Table of band gap on the k-point mesh, net spin moment per atom outside the frozen 4f shells and volume per atom for crystals that contain thulium

The table lists the band gap on the k-point mesh, net spin moment per atom outside the frozen 4f shells and volume per atom of 10 crystals that contain thulium, calculated with PBE+U in VASP. A gap below 0.1 eV counts as zero. No calculation is needed for the mean atomic mass, since the formula determines it.

| crystal | structure | gap on the k-point mesh (eV) | mean atomic mass (u) | net moment per atom, without frozen 4f (μB) | volume per atom (Å³) |
|---|---|---|---|---|---|
| Gd2TmPd4Ge4 | Immm | 0.00 | 109.1 | 1.307 | 19.17 |
| GdTmMnB2 | Pnma | 0.00 | 80.5 | 1.296 | 17.31 |
| EuTmCuS3 | Cmcm | 1.08 | 80.1 | 1.167 | 21.31 |
| Eu2TmGa9Pt2 | Immm | 0.00 | 106.5 | 1.018 | 19.79 |
| Eu2TmGa8Ir3 | Immm | 0.00 | 114.8 | 1.000 | 19.09 |
| BaTmMn2O6 | Pmn2_1 | 0.00 | 51.2 | 0.700 | 12.07 |
| SrTmMnO4 | Pbcn | 0.28 | 53.6 | 0.571 | 12.97 |
| LiTmMnO4 | P4/nmm | 0.27 | 42.1 | 0.429 | 11.40 |
| TmAl4Ni3O12 | Im-3 | 1.30 | 32.2 | 0.050 | 9.18 |
| TmFeO3 | Cc | 1.77 | 54.6 | 0.000 | 12.43 |

Crystals with a larger net spin moment per atom outside the frozen 4f shells mostly have a smaller band gap on the k-point mesh. EuTmCuS3 and BaTmMn2O6 run counter to this tendency. The net spin moment per atom outside the frozen 4f shells of EuTmCuS3 (1.167 μB) exceeds that of BaTmMn2O6 (0.700 μB), whereas the band gap on the k-point mesh of EuTmCuS3 (1.08 eV) is larger than that of BaTmMn2O6 (0.00 eV).